**Table of band gaps for crystals that contain oxygen**

Calculations with revPBE in GPAW 26.7.0 gave the band gaps of 13 crystals that contain oxygen. These values are collected in the table. The crystal structures were relaxed beforehand with PBEsol. The mean atomic mass was worked out from the formula. The calculations did not produce it.

```
crystal,structure,mean atomic mass (u),band gap (eV)
Y6TaNbO14,C2/m,46.9,3.050
WGeO5,I4mm,48.1,1.956
LaBiSe2O,P4/nmm,104.4,0.678
TiAg2HgO4,P-3m1,66.0,0.000
ZrHfSiGeO8,I-4,41.5,4.243
TiGeO4,Cmmm,30.7,1.347
TiAl2PbO6,P4/mmm,40.5,0.537
Cu2O,Pn-3m,47.7,0.602
BaSrTi2O6,R3m,41.7,2.145
LaScO3,P3m1,46.4,3.641
TiO,WC type,31.9,0.000
Fe2TeO6,P4_2/mnm,37.3,0.000
Y2TeO2,I4/mmm,67.5,1.105
```

The mean atomic mass is almost equal for ZrHfSiGeO8 (41.5 u) and BaSrTi2O6 (41.7 u). The band gap is not: 4.243 eV for ZrHfSiGeO8, 2.145 eV for BaSrTi2O6. Here the band gap does not follow the mean atomic mass in any clear pattern. The mean band gap is 2.515 eV for the 3 crystals that contain germanium. It is 1.176 eV for the remaining ones. Measured band gaps are usually larger than those from revPBE.